**Table of maximum gap near the Fermi level and change in volume per atom, point defects in crystals that contain silicon**

Below are maximum gap near the Fermi level and change in volume per atom of 11 point defects in crystals that contain silicon. The values come from PBEsol calculations run in Quantum ESPRESSO.

```
crystal   crystal structure                      defect  max. gap near the Fermi level (eV)  change in volume (%)
SiO2                 P3_121   N-doped, cell of 27 atoms                                 4.0                   0.8
Si3Bi2O9             P6_3/m  Sb-doped, cell of 28 atoms                                 3.5                  -0.6
CaSiSnO5               C2/c  Ga-doped, cell of 32 atoms                                 3.2                   2.2
Si2GeO6                  C2                     16.7% N                                 3.1                   1.1
SiGeO4                 Pmmm   B-doped, cell of 36 atoms                                 3.1                  -0.5
Si3N4                 I-43d   S-doped, cell of 28 atoms                                 2.9                   4.5
SiGe5N8                  Pm                      20% Al                                 2.6                   0.7
Si2GeN4              P2_1/m  Se-doped, cell of 28 atoms                                 1.4                   1.8
SiC                     R3m                     4.76% B                                 1.3                  -1.6
SiSn3O8                Cmmm  Cl-doped, cell of 24 atoms                                 0.7                   8.4
Si                  diamond                    3.12% Al                                 0.4                   0.8
```

Maximum gap near the Fermi level and change in volume per atom show no clear relation in this table. Change in volume per atom is largest for Cl-doped SiSn3O8, at 8.4 %, and smallest for SiC with 4.76% B, at -1.6 %.